**Calculated lattice parameter c, elastic constant C12 and formation energy of crystals of the NiAs type**

For each of 12 crystals of the NiAs type, the table shows the lattice parameter c, elastic constant C12 and formation energy. These figures were computed with PET-OMat-S, using UPET.

| crystal | c (Å) | C12 (GPa) | formation energy (eV/atom) |
|---|---|---|---|
| TaCu | 4.5938 | 200.7 | 0.6178 |
| NbCu | 4.6830 | 156.9 | 0.5831 |
| ZnCo | 8.3404 | 128.1 | 0.0391 |
| CoAg | 9.1413 | 122.3 | 0.4370 |
| PtAs | 5.5432 | 112.0 | -0.2415 |
| PtSb | 5.5877 | 96.4 | -0.4159 |
| PtBi | 5.5955 | 89.8 | -0.2647 |
| HfSe | 7.5178 | 81.2 | -1.0670 |
| NiTe | 5.2947 | 79.0 | -0.1894 |
| ZrSe | 7.5768 | 75.1 | -1.3028 |
| TiAs | 6.1742 | 61.4 | -0.9045 |
| AuSn | 5.5911 | 56.5 | -0.2095 |

At one end of the elastic constant C12 column stands TaCu with 200.7 GPa. At the other end stands AuSn with 56.5 GPa. Crystals with a higher elastic constant C12 tend to have a higher formation energy as well. Compare HfSe with AuSn. With 81.2 GPa against 56.5 GPa, HfSe has the higher elastic constant C12. Its formation energy, however, is lower, at -1.0670 eV/atom against -0.2095 eV/atom. PtSb and NiTe also go against the tendency. PtSb has the higher elastic constant C12 (96.4 GPa against 79.0 GPa), yet its formation energy is lower than that of NiTe: -0.4159 eV/atom against -0.1894 eV/atom. Consider PtAs 112.0 GPa, PtSb 96.4 GPa, PtBi 89.8 GPa. Each step down the group brings a fall in the elastic constant C12.